Below you will find 9 films that contain germanium. Their band gap and electron affinity were computed with PBEsol in Quantum ESPRESSO 7.5.

| crystal | crystal structure | film | band gap (eV) | electron affinity (eV) |
|---|---|---|---|---|
| MgGeN2(11-20) | R3m | 8.0 Å | 0.73 | 4.26 |
| Li2ZnGeO4(010) | C2/m | 5.8 Å | 2.72 | 3.57 |
| Si4GeSn(010) | Cm | 8.0 Å, H-capped | 1.12 | 3.55 |
| Si3Ge2Sn(100) | Imm2 | 4.0 Å, H-capped | 1.46 | 3.29 |
| ZnGeN2(11-20) | R3m | 9.6 Å | 0.34 | 5.03 |
| SrGeF6(001) | Fm-3m | 12.6 Å | 5.81 | 3.01 |
| Si2Ge2Cl(010) | – | 13 Å, H-capped, Cl at the surface | 0.25 | 5.34 |
| CdGeAsP(11-20) | R3m | 8.2 Å | 0.44 | 4.65 |
| Si3GeCl(010) | – | 13 Å, H-capped, Cl at the surface | 0.41 | 5.27 |

On the whole, a larger electron affinity goes with a smaller band gap in this table. Expect some exceptions. The tendency does not hold for Li2ZnGeO4(010) and Si4GeSn(010). The electron affinity of Li2ZnGeO4(010) is 3.57 eV and that of Si4GeSn(010) is 3.55 eV, but the band gap of Li2ZnGeO4(010) (2.72 eV) is larger than that of Si4GeSn(010) (1.12 eV). The electron affinity ranges from 3.01 eV for SrGeF6(001) up to 5.34 eV for Si2Ge2Cl(010).